Overview of band gaps in crystals that contain zinc

This table collects calculated band gaps for 6 crystals that contain zinc. The calculations used PBE and were carried out in Quantum ESPRESSO 7.5. The calculations use geometries relaxed earlier with PBEsol. Mean atomic masses are taken from the chemical formulas, not from the calculations.

```
crystal,structure,band gap (eV),mean atomic mass (u)
MgZnSe2,Cm,1.87,62
Hf3Zn,Pmm2,0.00,150
ZrZnO3,R3c,3.81,41
Zn4PbSe5,R3m,0.68,86
MgSc4ZnSe8,F-43m,0.50,64
MgZnO2,R-3m,2.68,30
```

The band gap ranges from 0.00 eV for Hf3Zn to 3.81 eV for ZrZnO3. Crystals with a larger band gap tend to have a lower mean atomic mass, though not without exception. The tendency does not hold for ZrZnO3 and MgZnO2. Although ZrZnO3 has a larger band gap (3.81 eV against 2.68 eV), its mean atomic mass is higher (41 u against 30 u). PBE usually gives band gaps that are smaller than measured values.